Each row of the table is one of 7 films that contain oxygen. The columns give the ionisation energy, band gap and electron affinity. All entries were obtained with EV93 in VASP. Before these calculations, all structures were relaxed with HSE06.

| crystal | crystal structure | film | ionisation energy (eV) | band gap (eV) | electron affinity (eV) |
|---|---|---|---|---|---|
| GeO2(10-11) | P3_121 | 10.3 Å | 6.987 | 1.167 | 5.8 |
| Ba3Lu2O6(101) | I4/mmm | 12.6 Å | 3.602 | 2.176 | 1.4 |
| NbGaO4(010) | P2/c | 11.1 Å | 6.739 | 2.960 | 3.8 |
| SrO2(100) | Cmcm | 10.3 Å | 3.491 | 1.923 | 1.6 |
| Li2O(001) | Pnma | 14.6 Å | 3.445 | 2.301 | 1.1 |
| CoAs2O6(10-11) | P-31m | 12.1 Å | 5.979 | 0.991 | 5.0 |
| GaBiO3(001) | Pcca | 19.8 Å | 4.234 | 2.297 | 1.9 |

Crystals with a larger electron affinity mostly have a higher ionisation energy as well. An exception appears with SrO2(100) and Ba3Lu2O6(101). With 1.6 eV, SrO2(100) has the larger electron affinity, while Ba3Lu2O6(101) has 1.4 eV. The ionisation energy of SrO2(100), 3.491 eV, is lower than the 3.602 eV of Ba3Lu2O6(101).